I calculated the mean nearest-neighbour distance, density of states near the Fermi level and density of 9 crystals that contain phosphorus with PBEsol in VASP and list the results in the table below. The mean atomic mass is taken from the formula of each crystal and does not come from the computations.

\begin{tabular}{lrrrrr}
\hline
crystal & structure & mean nearest-neighbour distance (Å) & DOS within 0.2 eV of the Fermi level (states/eV per atom) & density (g/cm³) & mean atomic mass (u) \\
\hline
Sb2PClO & P4/nmm & 2.546 & 0.2 & 5.31 & 65.19 \\
SnP & WC type & 2.780 & 0.4 & 5.89 & 74.84 \\
Ni2P & P-62m & 2.236 & 0.6 & 7.63 & 49.45 \\
MoP2 & Cmc2\_1 & 2.264 & 0.2 & 6.08 & 52.63 \\
HfCu2P2 & P-3m1 & 2.350 & 0.1 & 8.22 & 73.51 \\
TaReWP3 & Cm & 2.436 & 0.4 & 12.30 & 107.32 \\
CdGeSbP & R3m & 2.535 & 0.5 & 5.23 & 84.44 \\
Cr3GaP & Pm-3m & 2.288 & 0.9 & 5.65 & 51.34 \\
KRh2P2 & I4/mmm & 2.530 & 0.3 & 5.24 & 61.37 \\
\hline
\end{tabular}

I observe a tendency for the mean atomic mass to increase along with the mean nearest-neighbour distance, with some exceptions. An exception is found for Sb2PClO and TaReWP3: the mean nearest-neighbour distance of Sb2PClO is larger (2.546 Å against 2.436 Å), yet its mean atomic mass is lower (65.19 u against 107.32 u). KRh2P2 is a further exception: its mean nearest-neighbour distance is larger than that of HfCu2P2 (2.530 Å against 2.350 Å), yet its mean atomic mass is lower than that of HfCu2P2 (61.37 u against 73.51 u). At the upper end of the mean nearest-neighbour distance values lies SnP with 2.780 Å. At the lower end lies Ni2P with 2.236 Å.